# Crystals of space group P4/mmm: basal-plane Drude plasma energy and basal-plane product of resistivity and mean free path

Here are 10 crystals of space group P4/mmm, and for each one we've got the basal-plane Drude plasma energy and basal-plane product of resistivity and mean free path, computed with PBE using FLEUR.

\begin{tabular}{lrr}
\hline
crystal & basal-plane Drude plasma energy (eV) & basal-plane product of resistivity and mean free path (×10⁻¹⁶ Ω m²) \\
\hline
PdRh & 7.39 & 4.48 \\
InSn & 10.03 & 6.96 \\
AlAg & 8.51 & 7.87 \\
CoPd & 6.55 & 6.46 \\
AlCu & 7.60 & 9.07 \\
AgAu & 8.51 & 8.87 \\
NiCu & 5.88 & 6.02 \\
AuPt & 6.95 & 7.17 \\
PtIr & 8.15 & 4.28 \\
ZnNi & 5.31 & 13.49 \\
\hline
\end{tabular}

There's no obvious trend connecting basal-plane Drude plasma energy with basal-plane product of resistivity and mean free path in these data. The range of basal-plane Drude plasma energy runs from 5.31 eV for ZnNi up to 10.03 eV for InSn.